Calculations with SevenNet-0 in SevenNet supply the elastic constant C33, elastic constant C12 and volume per atom of 9 crystals of two elements, and the table collects the results.

```
crystal  structure  C33 (GPa)  C12 (GPa)  volume per atom (Å³)
InP       wurtzite         87         40                  26.4
CdS       wurtzite         84         45                  26.3
Si3C           R3m        209         60                  14.5
In2Pd          R3m        124         77                  21.1
CuAg       WC type        165         90                  15.2
WO3         P4/nmm        248        221                  14.4
CuRu        P4/mmm        237        301                  13.2
CrB2        P6/mmm        349        339                   7.7
Ta3Cu5       P-6m2        326        390                  14.6
```

The two ends of the table in elastic constant C12 are Ta3Cu5, with 390 GPa, and InP, with 40 GPa, the former having the highest elastic constant C12 and the latter the lowest elastic constant C12. A general trend links the two properties, in that a higher elastic constant C12 usually comes with a higher elastic constant C33. CdS and InP run against this tendency. CdS has the higher elastic constant C12 (45 GPa against 40 GPa), while its elastic constant C33 of 84 GPa is lower than the 87 GPa of InP.